Calculations with r2SCAN in VASP 6.6.1 supplied the densities of states near the Fermi level shown for the 7 crystals of space group P4/mmm that contain platinum in this table. Structural relaxation was done separately, with PBEsol, prior to the calculations reported here. The mean atomic mass needs no calculation of this kind, since it is fixed by the formula of each crystal.

\begin{tabular}{lrr}
\hline
crystal & mean atomic mass (u) & DOS within 0.2 eV of the Fermi level (states/eV per atom) \\
\hline
Al4Ni3Pt & 59.9 & 0.4 \\
MnFe6Pt & 73.1 & 0.5 \\
Fe4Ni3Pt & 74.3 & 0.6 \\
Fe5CoNiPt & 74.0 & 0.8 \\
Sc2V2CuPt & 75.1 & 0.8 \\
FePd6Pt & 111.2 & 0.9 \\
Zr2NiPt & 109.1 & 1.0 \\
\hline
\end{tabular}

The density of states near the Fermi level ranges from 0.4 states/eV per atom for Al4Ni3Pt to 1.0 states/eV per atom for Zr2NiPt. As a rule, though with exceptions, a crystal whose density of states near the Fermi level is higher also has a higher mean atomic mass. Not every pair follows it, however. For Fe5CoNiPt the density of states near the Fermi level is 0.8 states/eV per atom and for Fe4Ni3Pt it is 0.6 states/eV per atom, so Fe5CoNiPt has the higher density of states near the Fermi level, but its mean atomic mass of 74.0 u is lower than the 74.3 u found for Fe4Ni3Pt.